The table lists work function and surface energy for 19 films with (110) faces. All values were calculated with PBEsol in SIESTA.

| crystal | crystal structure | film | work function (eV) | surface energy (J/m²) |
|---|---|---|---|---|
| Al2NiCu(110) | P4/mmm | 10.2 Å | 4.54 | 1.68 |
| TaAlNiRu(110) | P4mm | 4.2 Å | 4.40 | 2.23 |
| Al5CoNi4(110) | P4/mmm | 8.0 Å | 4.65 | 2.06 |
| LiMgSn(110) | half-Heusler | 6.7 Å | 3.16 | 0.66 |
| Al2CoAg(110) | P4mm | 4.5 Å | 4.42 | 1.41 |
| SrLi4N2(110) | I4_1/amd | 6.7 Å | 2.58 | 1.59 |
| LaGaSb2(110) | C222_1 | 4.3 Å | 4.41 | 0.91 |
| CoNiSi2(110) | P4/mmm | 5.9 Å | 4.80 | 1.20 |
| LaZn2(110) | Imma | 7.9 Å | 2.52 | 1.49 |
| TiTaRu2(110) | P4/mmm | 6.5 Å | 4.41 | 2.75 |
| TaAs2(110) | C2/m | 6.2 Å | 4.97 | 1.61 |
| ZrCrN2(110) | P4/mmm | 4.4 Å | 2.48 | 1.45 |
| Hf6C5(110) | C2/m | 4.7 Å | 2.57 | 3.17 |
| CaLiMg2(110) | P4/mmm | 10.2 Å | 2.36 | 0.72 |
| NbAs(110) | I4_1md | 4.9 Å | 4.59 | 1.78 |
| Lu2MgGa(110) | Heusler | 7.5 Å | 3.46 | 1.21 |
| ZrCd2(110) | I4/mmm | 4.4 Å | 3.49 | 1.46 |
| ZrTiN2(110) | P4/mmm | 4.4 Å | 1.93 | 1.65 |
| BeCoNiGe(110) | F-43m | 3.9 Å | 4.72 | 2.06 |

Of the crystals in the table, Hf6C5(110) has the highest surface energy, at 3.17 J/m². The lowest surface energy belongs to LiMgSn(110), at 0.66 J/m². Sorting the table by the work function does not bring the surface energies into any clear order.